**Results for crystals of space group Immm: volume per atom and density**

The following table presents the volume per atom and density of 13 crystals of space group Immm, as calculated with r2SCAN using the unnamed code. The mean atomic mass requires no calculation of the crystal, since it is fixed by the chemical formula.

<table>
<tr><th>crystal</th><th>volume per atom (Å³)</th><th>mean atomic mass (u)</th><th>density (g/cm³)</th></tr>
<tr><td>Hf3GeO8</td><td>11.7</td><td>61</td><td>8.7</td></tr>
<tr><td>Mg3Zn2O5</td><td>9.5</td><td>28</td><td>5.0</td></tr>
<tr><td>Mg2NiO3</td><td>9.2</td><td>26</td><td>4.7</td></tr>
<tr><td>Cd3Se2S</td><td>22.1</td><td>88</td><td>6.6</td></tr>
<tr><td>HfVSn2O8</td><td>11.7</td><td>50</td><td>7.1</td></tr>
<tr><td>Ir3SiO8</td><td>9.9</td><td>61</td><td>10.2</td></tr>
<tr><td>BaSrNi6O8</td><td>13.8</td><td>44</td><td>5.3</td></tr>
<tr><td>Li2NiO2</td><td>9.2</td><td>21</td><td>3.8</td></tr>
<tr><td>SnPb2TeSe2</td><td>30.4</td><td>136</td><td>7.4</td></tr>
<tr><td>Sc2AlN3</td><td>10.4</td><td>26</td><td>4.2</td></tr>
<tr><td>CoIr2Si6</td><td>14.2</td><td>68</td><td>7.9</td></tr>
<tr><td>Mg2SnSe3</td><td>23.1</td><td>67</td><td>4.8</td></tr>
<tr><td>Mg3RuC4</td><td>11.1</td><td>28</td><td>4.1</td></tr>
</table>

The mean atomic mass and the volume per atom vary largely in the same direction: a higher mean atomic mass usually coincides with a larger volume per atom. Ir3SiO8 and BaSrNi6O8 do not follow the tendency. The mean atomic mass is 61 u for Ir3SiO8 and 44 u for BaSrNi6O8, so higher for Ir3SiO8, while the volume per atom of Ir3SiO8 (9.9 Å³) is smaller than that of BaSrNi6O8 (13.8 Å³). CoIr2Si6 and Mg2SnSe3 have nearly the same mean atomic mass, 68 u and 67 u, yet their volumes per atom differ clearly, at 14.2 Å³ and 23.1 Å³. Taken as a group, the 3 crystals that contain selenium reach a mean volume per atom of 25.2 Å³. The mean for the rest of the table is 11.1 Å³.